Films that contain titanium: electron affinity, ionisation energy and minimum direct gap

For 18 films that contain titanium, electron affinity, ionisation energy and minimum direct gap were calculated with PBE in CP2K, and the table gives the results. Relaxation of the structures was done earlier, with PBEsol.

```
crystal            crystal structure                     film  electron affinity (eV)  ionisation energy (eV)  minimum direct gap (eV)
TiSiO4(100)                     Cmmm                    9.4 Å                   6.699                     7.5                     0.75
ZrTiS4(010)                   P2_1/m                    5.5 Å                   5.673                     6.2                     0.58
TiO2(100)                     rutile                   11.5 Å                   5.585                     7.6                     2.02
TiSnSe4(110)                    Imma                   10.4 Å                   5.199                     5.7                     0.49
HfTiO4(100)                  P-42_1m                    7.1 Å                   5.016                     7.6                     2.60
Zr5Ti5Se2O18(100)                  –  10 Å, Se at the surface                   4.875                     7.0                     2.10
BaTiAg2Se4(010)                 I222                   11.2 Å                   4.806                     5.5                     0.70
TiAg4S4(100)                   I-42m                    5.9 Å                   4.532                     5.9                     1.47
ZrTiO4(100)                       C2                    7.3 Å                   4.526                     7.6                     3.08
TiSnO4(100)                    I-4m2                    5.8 Å                   4.281                     6.3                     2.23
MgTi2O5(001)                    Cmcm                   10.0 Å                   3.916                     6.1                     2.58
KLaTi2O6(100)                  I-42m                   10.9 Å                   3.717                     6.1                     2.41
TiAlBi2O6(11-20)                 R-3                   11.1 Å                   3.658                     4.8                     1.10
Ti2GeO6(001)                      C2                    5.9 Å                   3.585                     6.9                     3.37
La2MgTiO6(010)                P2_1/c                    8.4 Å                   2.754                     5.8                     3.12
Ti2N2O(110)                   Cmc2_1                   15.4 Å                   2.563                     4.6                     2.11
Sc2TiSiO7(010)                    Cm                    4.3 Å                   2.066                     5.3                     3.25
MgTiO3(0001)                     R-3                    4.6 Å                   1.453                     4.9                     3.49
```

Crystals with a larger electron affinity mostly have a smaller minimum direct gap. The tendency fails for HfTiO4(100) and TiAlBi2O6(11-20): electron affinity 5.016 eV against 3.658 eV, minimum direct gap 2.60 eV against 1.10 eV. The crystal with the larger electron affinity, HfTiO4(100), has the larger minimum direct gap. The electron affinity hardly separates Zr5Ti5Se2O18(100) (4.875 eV) from BaTiAg2Se4(010) (4.806 eV). Their minimum direct gaps, 2.10 eV and 0.70 eV, are clearly apart.